### Results for zirconium-doped crystals: substitution energy and change in volume per atom

You'll find 13 zirconium-doped crystals listed below together with their substitution energy and change in volume per atom, each calculated with PET-MAD-S 1.6 using UPET.

```
crystal    crystal structure                                                                 defect  substitution energy (eV)  change in volume (%)
TaB2                  P6/mmm  Zr-doped, +0.75% biaxial strain in the (0001) plane, cell of 24 atoms                    -1.253                   1.0
TaNbRu2               P4/mmm                                             Zr-doped, cell of 32 atoms                    -0.350                   0.4
LuCu5                  I-4m2      Zr-doped, −2% biaxial strain in the (001) plane, cell of 24 atoms                     0.197                  -0.7
TiSiC2                P6_3mc                                             Zr-doped, cell of 32 atoms                     0.829                   1.9
HfTi2CN2                Imm2                                             Zr-doped, cell of 30 atoms                     0.138                   1.8
TiAl                  P4/mmm                                             Zr-doped, cell of 32 atoms                     0.148                   1.2
Ti3TaSi8                  Cm                                             Zr-doped, cell of 24 atoms                    -0.124                   2.1
LaB6                   Pm-3m                                             Zr-doped, cell of 56 atoms                     3.092                  -0.8
Ta                       bcc                                             Zr-doped, cell of 32 atoms                     0.382                   0.7
YGe3                    Cmcm                                             Zr-doped, cell of 32 atoms                     0.516                  -1.5
Ti3VSi4                 Pmmm                                             Zr-doped, cell of 32 atoms                     0.260                   1.8
ScGaInSb3               I4mm                                             Zr-doped, cell of 30 atoms                    -0.681                  -0.7
Ti4Si3Ge                Fmmm                                             Zr-doped, cell of 32 atoms                     0.171                   1.5
```

The change in volume per atom does not follow the substitution energy in any clear way in this set. If you take the 6 crystals that contain titanium, their mean change in volume per atom comes to 1.7 %, against -0.2 % for the remainder. The change in volume per atom ranges from -1.5 % for Zr-doped YGe3 up to 2.1 % for Zr-doped Ti3TaSi8. Each defect is neutral, and its energy is taken relative to the pure elements for the atoms exchanged.